Calculated minimum direct gap and formation energy of crystals that contain zirconium

Listed below are 14 crystals that contain zirconium with their minimum direct gap and formation energy. These are calculated values, obtained with LAK in VASP.

```
crystal            structure  minimum direct gap (eV)  formation energy (eV/atom)
ZrHgN2                  R-3m                      1.0                       -0.33
ZrSiC2                  P3m1                      1.3                       -0.12
ZrHfSn2O6             P4/mmm                      2.3                       -2.63
ZrPb2O4               I4/mmm                      2.4                       -2.31
ZrHfPb2O6             P4/mmm                      2.9                       -2.86
ZrSnPb2O6               I4mm                      3.3                       -2.28
ZrTiPb2O6               I4mm                      3.3                       -2.74
Ba2ZrO4               I4/mmm                      3.9                       -3.44
BaZrO3      cubic perovskite                      4.1                       -3.67
ZrHfO4                  R-3m                      4.2                       -3.81
KScZr2O6                Amm2                      4.2                       -3.38
SrZrO3                   R3m                      4.5                       -3.61
KYZr2O6                 Amm2                      4.8                       -3.49
BaSrZrSnO6             F-43m                      5.2                       -3.12
```

The largest minimum direct gap belongs to BaSrZrSnO6 (5.2 eV), and the smallest minimum direct gap to ZrHgN2 (1.0 eV). The formation energy and the minimum direct gap tend to move in opposite directions: crystals with a higher formation energy mostly show a smaller minimum direct gap. An exception can be seen in BaSrZrSnO6, whose formation energy (-3.12 eV/atom) is higher than that of BaZrO3 (-3.67 eV/atom), while its minimum direct gap (5.2 eV) is larger than that of BaZrO3 (4.1 eV). Of the crystals in the table, 3 contain barium. Their mean minimum direct gap is 4.4 eV, while that of the others is 3.1 eV.

Please bear in mind that some of these crystals exist only on paper, and calculations of this kind cannot show whether all of them can be made.